### Table of elastic constant C12, longitudinal speed of sound and transverse speed of sound for crystals of space group P4/mmm

We consider 14 crystals of space group P4/mmm. For each of them, elastic constant C12, longitudinal speed of sound and transverse speed of sound were calculated with MACE-MPA-0, using MACE.

| crystal | C12 (GPa) | longitudinal speed of sound (km/s) | transverse speed of sound (km/s) |
|---|---|---|---|
| Re2MoO9 | 39.4 | 7.62 | 4.3 |
| TiRu2Ge | 173.4 | 6.43 | 3.4 |
| GaPd5P | 134.6 | 4.80 | 2.4 |
| TiNi2W | 140.4 | 5.16 | 2.5 |
| Ca2TiRuO6 | 147.1 | 7.70 | 3.9 |
| Ti2NiRh | 126.6 | 5.12 | 2.1 |
| TaWGe4 | 130.3 | 5.23 | 3.1 |
| NiW | 240.9 | 5.29 | 2.5 |
| Nb5Mo3 | 128.8 | 5.55 | 2.3 |
| Sr2AlBiO6 | 56.6 | 6.18 | 3.7 |
| Ba2TaAlO6 | 96.8 | 6.21 | 3.7 |
| Sr2GePbO6 | 75.7 | 5.77 | 3.3 |
| ZrMoN2 | 289.7 | 7.15 | 3.4 |
| TiTaRu2 | 159.6 | 5.07 | 2.2 |

Now we compare the transverse speed of sound with the elastic constant C12. In this table, no clear relation between them can be seen.